This table collects calculated mean nearest-neighbour distance, formation energy and density for 15 crystals of space group Pm that contain phosphorus, obtained with PBEsol in VASP.

\begin{tabular}{lrrr}
\hline
crystal & mean nearest-neighbour distance (Å) & formation energy (eV/atom) & density (g/cm³) \\
\hline
Cu4BiAs2PS4 & 2.2637 & -0.17 & 5.5 \\
In4SbAs2P & 2.6212 & -0.14 & 5.4 \\
Ga4In4SbAs6P & 2.5074 & -0.19 & 5.4 \\
Ga3In5Sb5P3 & 2.5637 & -0.09 & 5.4 \\
Cu4BiAsP2S4 & 2.2398 & -0.17 & 5.3 \\
Ga4SbAs2P & 2.4340 & -0.24 & 5.2 \\
Cu4BiP3S4 & 2.2161 & -0.19 & 5.1 \\
Ga6Sb2AsP3 & 2.4129 & -0.24 & 5.0 \\
Al2In3AsP2N2 & 2.1898 & -0.21 & 4.8 \\
NbSb2PO10 & 1.8063 & -1.71 & 4.5 \\
Al3GaSb3P & 2.5197 & -0.17 & 4.3 \\
Al2Ga2As3P & 2.4108 & -0.39 & 4.2 \\
Al2In2AsP3 & 2.4400 & -0.34 & 4.0 \\
Al2GaInAsP3 & 2.3955 & -0.39 & 3.8 \\
Al4SbAs2P & 2.4421 & -0.35 & 3.6 \\
\hline
\end{tabular}

The formation energy ranges from -1.71 eV/atom for NbSb2PO10 to -0.09 eV/atom for Ga3In5Sb5P3. The formation energy and the density tend to rise together: a higher formation energy usually goes with a higher density. Al3GaSb3P goes against this tendency: its formation energy is higher than that of Ga4SbAs2P (-0.17 eV/atom against -0.24 eV/atom), yet its density is lower (4.3 g/cm³ against 5.2 g/cm³).